The table lists band gaps for 7 crystals that contain zinc, calculated with HSE06 in the unnamed plane-wave code. All structures were relaxed with r2SCAN before these calculations. Atomic masses were taken from the formulas. They are not calculation output.

| crystal | structure | mean atomic mass (u) | band gap (eV) |
|---|---|---|---|
| ZnAu | Pmma | 131.2 | 0.0 |
| ZnSe | rock salt | 72.2 | 0.0 |
| ZnSiAs2 | I-42d | 60.8 | 1.8 |
| Zn3HgS4 | P3m1 | 65.6 | 1.9 |
| Zn6Se5S | P31m | 68.3 | 2.6 |
| MgZn2O3 | P3m1 | 33.8 | 3.0 |
| ZnS | P6_3mc | 48.7 | 3.4 |

The 3 crystals that contain sulfur have a mean band gap of 2.6 eV. The others average 1.2 eV. As a rule, the band gap is smaller in crystals whose mean atomic mass is higher. Compare Zn6Se5S and ZnSiAs2: mean atomic mass is 68.3 u and 60.8 u, band gap is 2.6 eV and 1.8 eV. So Zn6Se5S has the higher mean atomic mass but the larger band gap.